## Defect formation energy and outward shift of the neighbours of point defects in crystals that contain molybdenum

UPET calculations with PET-OMat-S+D3(BJ) gave the defect formation energy and outward shift of the neighbours of the 11 point defects in crystals that contain molybdenum tabulated below.

```
crystal	crystal structure	defect	defect formation energy (eV)	mean outward shift of neighbours (Å)
W2Mo2TeS7	P3m1	Mo-on-W antisite (next to 6 S), cell of 36 atoms	-0.17	0.00
WMo3SeS7	Cm	Se-on-S antisite (site 7 of 7), cell of 24 atoms	0.54	0.02
MoTeS	P-3m1	Te vacancy (site 1 of 2), cell of 35 atoms	2.42	-0.08
W3MoSe4S4	Pm	Se vacancy (site 1 of 4), cell of 23 atoms	3.08	-0.02
WMo3Se8	P-6m2	Se vacancy (site 4 of 4), cell of 47 atoms	3.30	-0.02
WMoSe4	P-6m2	Se vacancy (next to 3 Mo), cell of 23 atoms	3.31	-0.02
W3MoSe7S	P3m1	Se vacancy (site 2 of 7), cell of 35 atoms	3.35	-0.07
WMoSeS3	P3m1	S vacancy (site 6 of 6), cell of 35 atoms	3.66	-0.02
WMoSe3S	P3m1	Se-on-W antisite, −2% biaxial strain in the (0001) plane, cell of 24 atoms	5.13	0.10
Mo2SeS3	P3m1	Mo vacancy (next to 3 S and 3 Se), cell of 23 atoms	5.54	-0.04
W2Mo2Se3S5	P3m1	W vacancy (site 1 of 2), cell of 35 atoms	5.77	0.01
```

The defect formation energy shows no clear dependence on the outward shift of the neighbours in these data.